For 15 hydrogen interstitials, the defect formation energy, gap between filled and empty levels and maximum atomic spin moment were calculated with PBEsol, using VASP. The values are given in the table below.

| crystal | crystal structure | defect | defect formation energy (eV) | gap between filled and empty levels (eV) | max. spin moment of an atom (μB) |
|---|---|---|---|---|---|
| K4NaCl5 | I4/m | H interstitial, cell of 31 atoms | 2.28 | 2.15 | 0.3 |
| ZnS | P4_2/mnm | H interstitial, cell of 33 atoms | 2.04 | 0.32 | 0.2 |
| MgO | rock salt | H interstitial, cell of 55 atoms | 3.73 | 0.86 | 0.3 |
| KMgP | Cmme | H interstitial, −4.5% biaxial strain in the (110) plane, cell of 25 atoms | 1.48 | 0.10 | 0.1 |
| V3Ga3N8 | Pm | H interstitial, cell of 29 atoms | -0.61 | 0.00 | 0.4 |
| MgZnSe2 | P3m1 | H interstitial, cell of 37 atoms | 1.87 | 0.59 | 0.2 |
| AlN | P6_3/mmc | H interstitial, cell of 49 atoms | 2.89 | 0.43 | 0.2 |
| CsCl | rock salt | H interstitial, cell of 33 atoms | 2.24 | 2.44 | 0.3 |
| HfTiO4 | P2_1/m | H interstitial, cell of 25 atoms | 1.11 | 0.06 | 0.5 |
| AlBN2 | P3m1 | H interstitial, −1% biaxial strain in the (0001) plane, cell of 37 atoms | 1.93 | 0.35 | 0.3 |
| K2PtF6 | P-3m1 | H interstitial, cell of 28 atoms | 0.25 | 0.94 | 0.6 |
| FeAs2 | Pnnm | H interstitial, cell of 25 atoms | 0.56 | 0.00 | 0.3 |
| Y2O3 | Ia-3 | H interstitial, cell of 41 atoms | 2.06 | 0.38 | 0.1 |
| SrCu2S2 | I4/mmm | H interstitial, cell of 46 atoms | 1.52 | 0.00 | 0.1 |
| AlHO2 | Pmn2_1 | H interstitial, cell of 33 atoms | 3.90 | 1.43 | 0.3 |

A larger gap between filled and empty levels tends to go with a higher defect formation energy in this table. The H interstitial in K2PtF6 and the H interstitial in ZnS run against this tendency. Although the H interstitial in K2PtF6 has the larger gap between filled and empty levels (0.94 eV, compared with 0.32 eV for the H interstitial in ZnS), its defect formation energy of 0.25 eV is lower than the 2.04 eV of the H interstitial in ZnS. All defects were treated as neutral. Their energies are given for atoms exchanged with the pure elements.